For 7 crystals that contain platinum, the density of states near the Fermi level and Fermi velocity have been calculated with WC, using Quantum ESPRESSO 7.5. The results are collected in the table below. Structural relaxation had been carried out in advance with PBEsol, and the resulting geometries were used as given. It should be stated that the mean atomic mass follows from the formula alone and is not a calculated quantity.

| crystal | mean atomic mass (u) | DOS within 0.2 eV of the Fermi level (states/eV per atom) | mean Fermi velocity (×10⁵ m/s) |
|---|---|---|---|
| FeCoPt2 (Pmmm) | 126.23 | 1.82 | 2.2 |
| NiPt (P4/mmm) | 126.89 | 1.47 | 3.3 |
| Co2PdPt (C2/m) | 104.84 | 1.05 | 3.2 |
| CuPt (Pmmn) | 129.31 | 0.81 | 3.7 |
| InPt2Ir (P4/mmm) | 174.30 | 0.72 | 4.8 |
| CoPtSi (half-Heusler) | 94.03 | 0.49 | 5.9 |
| PdPtSi (I-4m2) | 109.86 | 0.42 | 6.8 |

- Crystals with a higher Fermi velocity tend to have a lower density of states near the Fermi level, although the relation is not strict.
- The comparison of NiPt with Co2PdPt runs against this tendency. Although the Fermi velocity of NiPt is higher, at 3.3 ×10⁵ m/s compared with 3.2 ×10⁵ m/s, its density of states near the Fermi level of 1.47 states/eV per atom is higher than the 1.05 states/eV per atom of Co2PdPt.
- The Fermi velocity ranges from 2.2 ×10⁵ m/s for FeCoPt2 to 6.8 ×10⁵ m/s for PdPtSi.